**Table of point defects in crystals that contain oxygen with maximum gap near the Fermi level and maximum atomic spin moment**

The table lists maximum gap near the Fermi level and maximum atomic spin moment for 6 point defects in crystals that contain oxygen. I calculated all values with HSE06+D4 in the unnamed plane-wave code. Structural relaxation was done separately, with PBE.

| crystal | crystal structure | defect | max. gap near the Fermi level (eV) | max. spin moment of an atom (μB) |
|---|---|---|---|---|
| GaInO3 | C2/m | Zn-doped, cell of 30 atoms | 2.18 | 0.316 |
| Mg3Zn2O5 | R-3m | Mg vacancy (site 2 of 2), cell of 39 atoms | 3.47 | 0.322 |
| Na6CuAuO4 | Cmmm | Cu vacancy, cell of 47 atoms | 1.77 | 0.488 |
| La2O3 | P-3m1 | 11.1% P | 2.81 | 0.517 |
| Zn3CdO4 | Cm | Cd vacancy (site 2 of 2), cell of 31 atoms | 1.22 | 0.601 |
| Mg2SiO4 | spinel | Si vacancy, cell of 55 atoms | 4.17 | 0.748 |

The maximum gap near the Fermi level ranges from 1.22 eV for the Cd vacancy in Zn3CdO4 to 4.17 eV for the Si vacancy in Mg2SiO4. There is no obvious link between the maximum gap near the Fermi level and the maximum atomic spin moment in these data.